Here we collect 20 crystals of the CsCl type. For each one the table gives the shear modulus, lattice parameter a and formation energy, calculated with PET-OMat-S using UPET.

| crystal | shear modulus (GPa) | a (Å) | formation energy (eV/atom) |
|---|---|---|---|
| CePt | 11.2 | 3.573 | -0.96 |
| ZrPt | 11.0 | 3.355 | -0.94 |
| HfRu | 98.6 | 3.242 | -0.79 |
| TiRu | 108.5 | 3.081 | -0.75 |
| ThBi | 21.6 | 3.944 | -0.50 |
| TiAu | 22.9 | 3.270 | -0.35 |
| LaZn | 17.7 | 3.759 | -0.33 |
| AlFe | 78.0 | 2.875 | -0.33 |
| VMn | 115.3 | 2.873 | -0.31 |
| ZrZn | 38.4 | 3.340 | -0.29 |
| ScCu | 36.7 | 3.250 | -0.27 |
| HfZn | 42.0 | 3.301 | -0.20 |
| TiZn | 50.7 | 3.146 | -0.20 |
| LiZn | 18.1 | 3.086 | -0.17 |
| TaW | 65.9 | 3.245 | -0.09 |
| LiMg | 15.7 | 3.423 | -0.06 |
| CoGe | 20.3 | 2.927 | -0.03 |
| FeRh | 49.6 | 3.003 | -0.03 |
| SrCa | 5.7 | 4.565 | 0.03 |
| CoSn | 17.1 | 3.155 | 0.14 |

On the whole, a higher shear modulus goes with a smaller lattice parameter a in this table. Expect some exceptions. An example that breaks the pattern: TaW (shear modulus 65.9 GPa, lattice parameter a 3.245 Å) and CoGe (shear modulus 20.3 GPa, lattice parameter a 2.927 Å). Although the shear modulus of TaW is higher, its lattice parameter a is larger. Do not expect a monotonic group trend in shear modulus here. The series is TiZn 50.7 GPa, ZrZn 38.4 GPa, HfZn 42.0 GPa.